Listed below are 8 crystals of space group P6/mmm with their maximum atomic spin moment and mean nearest-neighbour distance. All values were calculated with PBE, using GPAW.

```
crystal      max. spin moment of an atom (μB)  mean nearest-neighbour distance (Å)
TaFe6Si6                                1.242                                2.418
HfFe6Si6                                1.264                                2.421
TiFe6Si6                                1.266                                2.410
ZrFe6Si6                                1.288                                2.423
ScFe5                                   2.018                                2.486
HfMn6Ge2Sn4                             2.154                                2.624
YMn6Ge2Sn4                              2.158                                2.652
Zn4FeCu                                 2.352                                2.505
```

YMn6Ge2Sn4 has the largest mean nearest-neighbour distance in the table, at 2.652 Å, and TiFe6Si6 the smallest, at 2.410 Å. The tendency is for the maximum atomic spin moment to be larger in crystals whose mean nearest-neighbour distance is larger. TaFe6Si6 and TiFe6Si6 are an exception. The mean nearest-neighbour distance of TaFe6Si6, 2.418 Å, exceeds that of TiFe6Si6, 2.410 Å, yet the maximum atomic spin moment of TaFe6Si6 is smaller: 1.242 μB against 1.266 μB. Along TiFe6Si6 2.410 Å, ZrFe6Si6 2.423 Å, HfFe6Si6 2.421 Å only one element changes, moving down its group. The mean nearest-neighbour distance does not follow a single direction.